We calculated the effective hole mass and band gap of 13 crystals of space group R-3m with GLLB-SC, using GPAW, and the results are listed below. All structures used here were first relaxed with PBEsol.

| crystal | hole mass (mₑ) | band gap (eV) |
|---|---|---|
| BaBeTe2 | 0.257 | 1.56 |
| AgBiS2 | 0.293 | 1.28 |
| MgPbSe2 | 0.310 | 1.49 |
| TiCdN2 | 0.406 | 1.93 |
| NaSbTe2 | 0.539 | 1.40 |
| RbYS2 | 0.672 | 4.45 |
| Sr2AsBr | 0.787 | 3.05 |
| Ca2PCl | 0.847 | 3.06 |
| ZrSn3S8 | 0.935 | 1.67 |
| Sr2PBr | 0.966 | 3.31 |
| Li9P2N | 1.071 | 2.63 |
| CaMgO2 | 1.308 | 8.01 |
| Ba2PI | 1.549 | 2.80 |

The largest band gap in the table belongs to CaMgO2 (8.01 eV). The smallest band gap belongs to AgBiS2 (1.28 eV). If you compare pairs of crystals, the one with the larger band gap mostly also has the larger effective hole mass. Compare RbYS2 with Li9P2N: RbYS2 has a larger band gap (4.45 eV versus 2.63 eV), and still its effective hole mass of 0.672 mₑ is smaller than the 1.071 mₑ of Li9P2N.